The band gap, work function and surface energy of films with (110) faces

Below, 12 films with (110) faces are compared by their band gap, work function and surface energy, each calculated with r2SCAN as implemented in VASP 6.6.1.

\begin{tabular}{lrrrrr}
\hline
crystal & crystal structure & film & band gap (eV) & work function (eV) & surface energy (J/m²) \\
\hline
Li2GaAu(110) & F-43m & 6.5 Å & 0.0 & 3.7 & 0.92 \\
TiAu4(110) & I4/m & 9.1 Å & 0.0 & 4.9 & 1.29 \\
Sc5As4Se(110) & I4/m & 12.1 Å & 0.0 & 3.8 & 1.21 \\
Al4Cu(110) & I4/mmm & 4.0 Å & 0.0 & 4.6 & 1.26 \\
WMo2(110) & I4/mmm & 6.7 Å & 0.0 & 4.8 & 3.26 \\
NiCu2(110) & fluorite & 5.6 Å & 0.0 & 4.8 & 1.47 \\
Cs2WCl6(110) & Fm-3m & 3.6 Å & 0.0 & 4.0 & 0.15 \\
SrHf5(110) & P2/m & 8.3 Å & 0.0 & 3.0 & 1.23 \\
TaTe4(110) & P4/mcc & 18.4 Å & 0.0 & 3.9 & 0.21 \\
RuO2(110) & rutile & 9.5 Å & 0.0 & 5.4 & 1.45 \\
Ag2O3(110) & Fdd2 & 4.0 Å & 0.0 & 6.3 & 1.59 \\
AlRu(110) & CsCl type & 16.8 Å & 0.0 & 4.8 & 2.47 \\
\hline
\end{tabular}

There is a general trend for the surface energy to be higher where the work function is larger. Not every crystal follows this pattern. Compare Cs2WCl6(110) and SrHf5(110), whose work function values are 4.0 eV and 3.0 eV, respectively. Although the work function of Cs2WCl6(110) is larger, its surface energy (0.15 J/m²) is lower than that of SrHf5(110) (1.23 J/m²). A similar case is RuO2(110) compared with WMo2(110). Although the work function of RuO2(110) is larger (5.4 eV versus 4.8 eV), its surface energy is lower, at 1.45 J/m² compared with 3.26 J/m².